### Crystals of three elements: density of states near the Fermi level, transverse speed of sound and elastic constant C11

This page collects calculated values of density of states near the Fermi level, transverse speed of sound and elastic constant C11 for 13 crystals of three elements. All calculations were carried out in GPAW with PBEsol.

<table>
<tr><th>crystal</th><th>structure</th><th>DOS within 0.2 eV of the Fermi level (states/eV per atom)</th><th>transverse speed of sound (km/s)</th><th>C11 (GPa)</th></tr>
<tr><td>Ca2LiTl</td><td>Heusler</td><td>0.495</td><td>2.2</td><td>46.1</td></tr>
<tr><td>Ge3Sn2C</td><td>P3m1</td><td>0.133</td><td>2.6</td><td>119.8</td></tr>
<tr><td>LiAlGe</td><td>half-Heusler</td><td>0.032</td><td>3.9</td><td>119.9</td></tr>
<tr><td>CaSiGe</td><td>R3m</td><td>0.234</td><td>3.6</td><td>122.2</td></tr>
<tr><td>Sc2ZnPd</td><td>Heusler</td><td>0.640</td><td>2.6</td><td>142.9</td></tr>
<tr><td>InNiSb</td><td>half-Heusler</td><td>0.364</td><td>2.1</td><td>159.2</td></tr>
<tr><td>Al2CuAg</td><td>P-6m2</td><td>0.257</td><td>2.6</td><td>164.9</td></tr>
<tr><td>Y3PbC</td><td>Pm-3m</td><td>0.437</td><td>3.0</td><td>186.1</td></tr>
<tr><td>Al2RhOs</td><td>Heusler</td><td>0.328</td><td>3.5</td><td>392.1</td></tr>
<tr><td>Zr3VC4</td><td>Pm-3m</td><td>0.339</td><td>5.2</td><td>517.2</td></tr>
<tr><td>TiVC2</td><td>P4/mmm</td><td>0.414</td><td>6.3</td><td>565.6</td></tr>
<tr><td>TaMoC2</td><td>P4/mmm</td><td>0.454</td><td>4.2</td><td>625.0</td></tr>
<tr><td>TaVC2</td><td>P4/mmm</td><td>0.497</td><td>4.6</td><td>628.6</td></tr>
</table>

Crystals with a higher elastic constant C11 tend to have a higher transverse speed of sound as well, although the trend is not without exceptions. The trend does not hold for Al2CuAg and LiAlGe. Although the elastic constant C11 of Al2CuAg is higher (164.9 GPa compared with 119.9 GPa), its transverse speed of sound of 2.6 km/s is lower than the 3.9 km/s of LiAlGe. A second departure is seen for InNiSb relative to Ge3Sn2C: the elastic constant C11 of InNiSb is higher, 159.2 GPa versus 119.8 GPa, whereas its transverse speed of sound is lower, 2.1 km/s versus 2.6 km/s.